Computed density of states near the Fermi level and Fermi velocity for crystals of two elements

Calculation setup: LDA, code unnamed. The table gives density of states near the Fermi level and Fermi velocity for 7 crystals of two elements.

```
crystal             DOS within 0.2 eV of the Fermi level (states/eV per atom)  mean Fermi velocity (×10⁵ m/s)
TiPd (Pmma)                                                             1.160                           3.012
MnNi (CsCl type)                                                        0.975                           2.984
TaPt3 (Cu3Au type)                                                      1.245                           2.624
AlAu (CsCl type)                                                        0.349                          10.620
TiRh (CsCl type)                                                        1.399                           3.610
AgW3 (P2/m)                                                             0.646                           3.847
CoGe (NiAs type)                                                        0.529                           5.213
```

Sorting by density of states near the Fermi level roughly reverses the order by Fermi velocity, with a higher density of states near the Fermi level usually meaning a lower Fermi velocity. The tendency breaks for TiRh and MnNi. Although the density of states near the Fermi level of TiRh (1.399 states/eV per atom) is higher than that of MnNi (0.975 states/eV per atom), the Fermi velocity of TiRh (3.610 ×10⁵ m/s) is higher than that of MnNi (2.984 ×10⁵ m/s). Density of states near the Fermi level ranges from 0.349 states/eV per atom for AlAu to 1.399 states/eV per atom for TiRh.